# Calculated Debye temperature and elastic constant C11 across crystals that contain oxygen

Here we have 10 crystals that contain oxygen. Their Debye temperature and elastic constant C11 were computed with optB88-vdW, using SIESTA 5.4.2. The mean atomic mass column is not a result of the calculations but follows from the formula.

```
crystal           structure  mean atomic mass (u)  elastic Debye temperature (K)  C11 (GPa)
ZrO2               fluorite                  41.1                          634.9      533.0
KTaO3      cubic perovskite                  53.6                          605.4      431.2
ZrO2               P4_2/nmc                  41.1                          472.2      345.5
ZnO               rock salt                  40.7                          570.0      307.6
NbAlPb2O6             Fm-3m                  63.0                          469.6      265.4
Mg4SiSnO8             F-43m                  26.6                          663.5      233.7
SrZnO2               P4/mmm                  46.2                          446.9      210.0
K2SrSb2O7            I4/mmm                  43.4                          438.7      208.1
SrO               rock salt                  51.8                          452.6      190.2
Ca3SnO                Pm-3m                  51.0                          419.7      117.3
```

There is a clear tendency in the table for a higher Debye temperature to come with a higher elastic constant C11. The tendency does not hold for Mg4SiSnO8 compared with ZrO2 (P4_2/nmc). Although the Debye temperature of Mg4SiSnO8 is higher, at 663.5 K against 472.2 K, its elastic constant C11 of 233.7 GPa is lower than the 345.5 GPa of ZrO2 (P4_2/nmc). The elastic constant C11 runs from 117.3 GPa for Ca3SnO up to 533.0 GPa for ZrO2 (fluorite). The 3 crystals that contain strontium have a mean elastic constant C11 of 202.8 GPa, and the others one of 319.1 GPa.